# Computed elastic constant C44, formation energy and shear modulus of crystals of four elements

Here 17 crystals of four elements are listed with elastic constant C44, formation energy and shear modulus. These values were calculated in UPET 0.3.1 with PET-OMAD-S.

| crystal | C44 (GPa) | formation energy (eV/atom) | shear modulus (GPa) |
|---|---|---|---|
| LuZnAlC2 (P-4m2) | 42 | 0.11 | 71.77 |
| AlGa7As6N2 (R3) | 47 | −0.20 | 46.31 |
| Li4CdPdPb2 (R3m) | 14 | −0.36 | 15.55 |
| Al4SbAsP2 (I-42m) | 47 | −0.39 | 36.30 |
| YMg2PC (P4mm) | 53 | −0.47 | 50.61 |
| ZnCu2GeS4 (I-42m) | 47 | −0.49 | 32.84 |
| Mg2Zn2CdTe5 (I-4m2) | 20 | −0.56 | 15.60 |
| HfMoCN (P-3m1) | 166 | −0.60 | 153.51 |
| Hf4TiTa5Si6 (P3) | 58 | −0.71 | 77.13 |
| Hf3VC2N2 (P3m1) | 49 | −0.80 | 104.85 |
| Ti5NbAl2C4 (P3m1) | 120 | −0.81 | 114.85 |
| Cs2AgBiI6 (P4/mmm) | 6 | −0.95 | 8.59 |
| Li2AlGaSe4 (I-4) | 25 | −0.97 | 16.84 |
| Sc2GaInN4 (R-3m) | 73 | −1.01 | 88.26 |
| Y3Al2InN6 (P3m1) | 16 | −1.10 | 33.84 |
| Cs2InTlCl6 (P4/mmm) | 5 | −1.42 | 8.78 |
| YSc2GaN4 (R3m) | 80 | −1.51 | 90.39 |

A higher elastic constant C44 mostly goes with a higher shear modulus. This is a tendency, not a strict rule. One exception is AlGa7As6N2. Its elastic constant C44 of 47 GPa exceeds the 42 GPa of LuZnAlC2. Its shear modulus, 46.31 GPa, is nevertheless lower than the 71.77 GPa of LuZnAlC2. The elastic constant C44 ranges from 5 GPa for Cs2InTlCl6 to 166 GPa for HfMoCN.